## Table: density and elastic constant C13 for crystals of four elements

All values below come from PBE calculations in VASP and give the density and elastic constant C13 of 14 crystals of four elements.

```
crystal     structure  density (g/cm³)  C13 (GPa)
CsRb3I2Br2     I4/mmm            3.296       3.52
CsCdIBr2       P4/mmm            4.603      12.91
RbMg2AsS        I-4m2            2.575      15.68
AlGa3InSb5        R3m            5.083      22.41
Mg2CdSbCl3     P4/mmm            3.637      25.70
RbAlGeO4         P6_3            3.550      31.87
Zn2Cd2HgS5        R3m            4.996      38.96
BaZnNF         P4/nmm            5.944      44.55
AlGaAg2S4         I-4            4.186      53.14
LuY2Ni3Sb3       P3m1            7.802      59.53
Ba2CaMoO6        I4/m            5.576      69.05
HfVCN          P4/mmm            9.860     110.64
LaLuGa2O6      P4/mmm            7.925     111.38
TaSi2BiO8       I-4m2            6.717     123.76
```

A higher density mostly goes with a higher elastic constant C13. Compare CsCdIBr2 with RbAlGeO4: the density of CsCdIBr2 is higher at 4.603 g/cm³ (against 3.550 g/cm³), but its elastic constant C13 of 12.91 GPa is lower than the 31.87 GPa of RbAlGeO4. The crystals LuY2Ni3Sb3 and LaLuGa2O6 have nearly the same density, 7.802 g/cm³ and 7.925 g/cm³, but clearly different elastic constants C13, 59.53 GPa and 111.38 GPa. Averaged over the 4 crystals that contain oxygen, the elastic constant C13 is 84.02 GPa. The others average 38.70 GPa.

Whether every crystal listed can be made remains open, since calculations of this kind do not show it. Some exist only on paper.